The outward shift of the neighbours and defect formation energy of point defects in crystals that contain carbon

For 9 point defects in crystals that contain carbon, the table gives the outward shift of the neighbours and defect formation energy. These are calculated values, obtained with MACE-MPA-0 in MACE.

| crystal | crystal structure | defect | mean outward shift of neighbours (Å) | defect formation energy (eV) |
|---|---|---|---|---|
| ZrTa2C3 | Immm | C vacancy (site 2 of 2), cell of 29 atoms | 0.077 | 0.873 |
| Ta2NbWC4 | P3m1 | Ta vacancy (site 1 of 2), cell of 31 atoms | 0.072 | 3.826 |
| C | diamond | C vacancy, cell of 31 atoms | 0.177 | 4.543 |
| SiC | P3m1 | Si vacancy (site 1 of 5), cell of 39 atoms | 0.163 | 6.242 |
| MoSiC2 | P-4m2 | Si-on-Mo antisite, cell of 32 atoms | -0.127 | -0.788 |
| Al4C3 | C2/m | Al vacancy (site 2 of 2), +1.2% biaxial strain in the (11-20) plane, cell of 27 atoms | 0.193 | 3.647 |
| Ti8C5 | R-3m | Ti vacancy (3-fold site), cell of 25 atoms | 0.069 | 3.861 |
| Ti2SnC | P6_3/mmc | Ti-on-Sn antisite, cell of 32 atoms | -0.009 | 0.814 |
| TaNbC2 | P-6m2 | Nb-on-Ta antisite, cell of 36 atoms | 0.019 | 0.052 |

In this table, the Al vacancy in Al4C3 has the largest outward shift of the neighbours, at 0.193 Å, and the Si-on-Mo antisite in MoSiC2 the smallest, at -0.127 Å. As a rule, the outward shift of the neighbours is larger where the defect formation energy is higher, with some exceptions. One exception is the Si vacancy in SiC, with a defect formation energy of 6.242 eV and an outward shift of the neighbours of 0.163 Å, compared with the Al vacancy in Al4C3, with a defect formation energy of 3.647 eV and an outward shift of the neighbours of 0.193 Å. Its defect formation energy is higher, but its outward shift of the neighbours is smaller. For the defect energies, the defects are neutral and atoms are exchanged with the pure elements.